The table lists the work function and density of states near the Fermi level of 7 films that contain lead, all calculated with LDA in GPAW 26.7.0. Relaxation of the crystal structures had been done beforehand with PBEsol.

| crystal | crystal structure | film | work function (eV) | DOS within 0.2 eV of the Fermi level (states/eV per atom) |
|---|---|---|---|---|
| GeSn2Pb(11-20) | P3m1 | 6.7 Å | 4.651 | 0.6 |
| PbBi(001) | rock salt | 16.0 Å | 4.494 | 0.7 |
| Hf5Ge3Pb2Te5(100) | – | 10 Å, Pb at the surface | 4.468 | 0.4 |
| RhPb(10-10) | – | 11 Å, Pb at the surface | 4.441 | 0.6 |
| Si3GeSn6Pb2(010) | – | 8 Å, Pb at the surface | 4.196 | 0.5 |
| Sc2ZnPb(110) | P4/mmm | 7.4 Å | 4.190 | 1.0 |
| NaLi4Ag2Pb(110) | – | 9 Å, Na at the surface | 2.901 | 0.4 |

- The work function gives no clear indication of the density of states near the Fermi level here.
- Consider Si3GeSn6Pb2(010) and Sc2ZnPb(110): the work functions are nearly equal, 4.196 eV and 4.190 eV, but the densities of states near the Fermi level are 0.5 states/eV per atom and 1.0 states/eV per atom.
- Averaged over the 3 crystals that contain germanium, the density of states near the Fermi level comes to 0.5 states/eV per atom. For the others the mean is 0.7 states/eV per atom.